Here we have 6 oxygen-doped crystals, and for each one the table lists the substitution energy, distance to the site's neighbours, maximum gap near the Fermi level and change in volume per atom, all calculated with r2SCAN in GPAW.

| crystal | crystal structure | defect | substitution energy (eV) | mean distance to neighbours (Å) | max. gap near the Fermi level (eV) | change in volume (%) |
|---|---|---|---|---|---|---|
| Ge3N4 | I-43d | O-doped, cell of 28 atoms | -0.3 | 1.9291 | 1.78 | 1.79 |
| B2PN | P-4m2 | O-doped, cell of 32 atoms | -2.7 | 1.9230 | 0.41 | -2.05 |
| Si3Ge3N8 | R3 | O-doped, cell of 28 atoms | 0.8 | 1.8871 | 3.25 | 1.74 |
| Si3N4 | I-43d | O-doped, cell of 28 atoms | 1.3 | 1.8243 | 4.37 | 0.85 |
| Si2GeN4 | P2_1/m | O-doped, cell of 28 atoms | 1.1 | 1.8198 | 3.66 | 1.39 |
| BN | wurtzite | O-doped, cell of 36 atoms | 3.5 | 1.6689 | 5.62 | 0.66 |

Broadly, crystals with a larger distance to the site's neighbours have a smaller maximum gap near the Fermi level, though not every pair follows this. Not every pair fits. With 1.9291 Å, O-doped Ge3N4 has a larger distance to the site's neighbours than O-doped B2PN (1.9230 Å), and still its maximum gap near the Fermi level of 1.78 eV is larger than that of O-doped B2PN, 0.41 eV. Nothing in the table has a distance to the site's neighbours above that of O-doped Ge3N4, 1.9291 Å, or below that of O-doped BN, 1.6689 Å. We take neutral defects, and the energies refer to atoms exchanged with the pure elements.